### Volume per atom, density and formation energy of crystals of space group Pm that contain mercury

The volume per atom, density and formation energy of 12 crystals of space group Pm that contain mercury were calculated with PBEsol in VASP 6.6.1, and the results are collected in the following table. The mean atomic mass is not a result of the calculations but follows directly from the chemical formula.

```json
[
  {"crystal": "CdHg3Te2Se2", "mean atomic mass (u)": 140.92, "volume per atom (Å³)": 31.615, "density (g/cm³)": 7.402, "formation energy (eV/atom)": -0.235},
  {"crystal": "MgHg3O4", "mean atomic mass (u)": 86.26, "volume per atom (Å³)": 15.982, "density (g/cm³)": 8.962, "formation energy (eV/atom)": -0.830},
  {"crystal": "MgHg3Se4", "mean atomic mass (u)": 117.74, "volume per atom (Å³)": 28.300, "density (g/cm³)": 6.909, "formation energy (eV/atom)": -0.439},
  {"crystal": "MgHg3Te4", "mean atomic mass (u)": 142.06, "volume per atom (Å³)": 34.331, "density (g/cm³)": 6.871, "formation energy (eV/atom)": -0.298},
  {"crystal": "Ba2SrCa3Hg4", "mean atomic mass (u)": 128.49, "volume per atom (Å³)": 34.247, "density (g/cm³)": 6.230, "formation energy (eV/atom)": -0.462},
  {"crystal": "HgSnTeSe", "mean atomic mass (u)": 131.47, "volume per atom (Å³)": 27.067, "density (g/cm³)": 8.065, "formation energy (eV/atom)": -0.231},
  {"crystal": "Mg2Hg2Te3Se", "mean atomic mass (u)": 113.95, "volume per atom (Å³)": 32.382, "density (g/cm³)": 5.843, "formation energy (eV/atom)": -0.500},
  {"crystal": "MgHg3S4", "mean atomic mass (u)": 94.29, "volume per atom (Å³)": 24.723, "density (g/cm³)": 6.333, "formation energy (eV/atom)": -0.476},
  {"crystal": "Hg4SeS3", "mean atomic mass (u)": 122.19, "volume per atom (Å³)": 26.376, "density (g/cm³)": 7.692, "formation energy (eV/atom)": -0.174},
  {"crystal": "Cd2Hg2Te3Se", "mean atomic mass (u)": 135.97, "volume per atom (Å³)": 32.952, "density (g/cm³)": 6.852, "formation energy (eV/atom)": -0.272},
  {"crystal": "Cd3HgTe4", "mean atomic mass (u)": 131.03, "volume per atom (Å³)": 34.339, "density (g/cm³)": 6.336, "formation energy (eV/atom)": -0.310},
  {"crystal": "Zn2Hg4Te3Se3", "mean atomic mass (u)": 129.40, "volume per atom (Å³)": 29.382, "density (g/cm³)": 7.313, "formation energy (eV/atom)": -0.261}
]
```

- Hg4SeS3 and MgHg3O4 mark the two ends of the formation energy range, at −0.174 eV/atom and −0.830 eV/atom respectively.
- A higher formation energy is, for most entries, accompanied by a higher mean atomic mass.
- One exception concerns Hg4SeS3 and MgHg3Te4. The formation energy is higher for Hg4SeS3 (−0.174 eV/atom) than for MgHg3Te4 (−0.298 eV/atom), whereas the mean atomic mass is lower for Hg4SeS3 (122.19 u) than for MgHg3Te4 (142.06 u).
- The 5 crystals that contain magnesium have a mean formation energy of −0.509 eV/atom, compared with −0.278 eV/atom for the others.
- In the series MgHg3O4 −0.830 eV/atom, MgHg3S4 −0.476 eV/atom, MgHg3Se4 −0.439 eV/atom, MgHg3Te4 −0.298 eV/atom, in which a single element is replaced by those below it in the same group, the formation energy increases at every step.

Calculations such as these cannot establish that every crystal listed can be made. Some of them exist only on paper.